Lattice parameter a, density and Fermi velocity of crystals of the Cu3Au type that contain palladium

In this experiment 8 crystals of the Cu3Au type that contain palladium were calculated with PBEsol in GPAW 26.7.0, and their lattice parameter a, density and Fermi velocity are set out below. Unlike the other quantities, the mean atomic mass requires no calculation beyond the formula.

| crystal | mean atomic mass (u) | a (Å) | density (g/cm³) | mean Fermi velocity (×10⁵ m/s) |
|---|---|---|---|---|
| Pd3Pb | 131.62 | 4.038 | 13.3 | 2.2 |
| Pd3Pt | 128.59 | 3.886 | 14.5 | 2.8 |
| LaPd3 | 114.54 | 4.157 | 10.6 | 7.4 |
| CoPd3 | 94.55 | 3.805 | 11.4 | 2.5 |
| VPd3 | 92.55 | 3.843 | 10.8 | 2.2 |
| TiPd3 | 91.78 | 3.870 | 10.5 | 2.5 |
| LiPd3 | 81.55 | 3.822 | 9.7 | 3.2 |
| Cu3Pd | 74.26 | 3.664 | 10.0 | 6.9 |

No crystal in the table exceeds Pd3Pt in density (14.5 g/cm³), and none falls below LiPd3 (9.7 g/cm³). The density and the mean atomic mass broadly go together: crystals whose density is higher mostly have a higher mean atomic mass. Pd3Pt and Pd3Pb do not fit the pattern. With 14.5 g/cm³, Pd3Pt has a higher density than Pd3Pb with 13.3 g/cm³, yet the mean atomic mass of Pd3Pt (128.59 u) is lower than that of Pd3Pb (131.62 u). Although its atoms are heavier, Pd3Pb is the less dense of the two because they take up more room, with a volume per atom of 16.5 Å³ against 14.7 Å³ for Pd3Pt.